### Calculated band gaps of crystals that contain oxygen

For 9 crystals that contain oxygen, the table reports the band gaps as calculated with G0W0@PBE in VASP 6.6.1. Before these calculations, a relaxation with r2SCAN fixed the crystal structures. The calculations do not produce the mean atomic mass. The formula alone determines it.

| crystal | structure | mean atomic mass (u) | band gap (eV) |
|---|---|---|---|
| Ca2H3NO6 | P-62m | 16.10 | 6.28 |
| NaClO4 | F-43m | 20.41 | 7.67 |
| MgTiO3 | P4mm | 24.03 | 4.57 |
| Si2GeSnO8 | C2 | 31.29 | 6.27 |
| YAlO3 | cubic perovskite | 32.78 | 4.56 |
| SrTiO3 | I4/mcm | 36.70 | 3.41 |
| Ba2ZnB2O6 | R-3m | 41.60 | 5.72 |
| HfGe3O8 | P2/m | 43.70 | 3.44 |
| HfSnO4 | P-4m2 | 60.20 | 3.17 |

The mean atomic mass and the band gap mostly run in opposite directions: a higher mean atomic mass usually comes with a smaller band gap. Ba2ZnB2O6 runs against this trend. Its mean atomic mass is higher than that of YAlO3 (41.60 u against 32.78 u), yet its band gap is larger (5.72 eV against 4.56 eV). No crystal here exceeds NaClO4 in band gap (7.67 eV), and none falls below HfSnO4 (3.17 eV).